### Band gap on the k-point mesh and maximum atomic spin moment in a set of crystals of space group Cmcm that contain oxygen

The band gap on the k-point mesh and maximum atomic spin moment tabulated here were calculated for 7 crystals of space group Cmcm that contain oxygen. The calculations used r2SCAN and were run in VASP. Prior to these calculations, all structures had been relaxed using PBE+U. A gap below 0.1 eV counts as zero.

| crystal | gap on the k-point mesh (eV) | max. spin moment of an atom (μB) |
|---|---|---|
| TiCo2O5 | 0.7 | 0.0 |
| CsLiCrO3 | 0.0 | 2.0 |
| MnCo2BiO6 | 0.7 | 2.7 |
| KNaMnO3 | 1.2 | 2.7 |
| MnGa2O5 | 0.9 | 2.9 |
| ZrCo2O5 | 0.4 | 3.0 |
| HfCo2O5 | 0.4 | 3.0 |

Within this set, knowing the band gap on the k-point mesh of a crystal says little about its maximum atomic spin moment.

These results do not establish that all the crystals listed can be made, and some of them exist only on paper.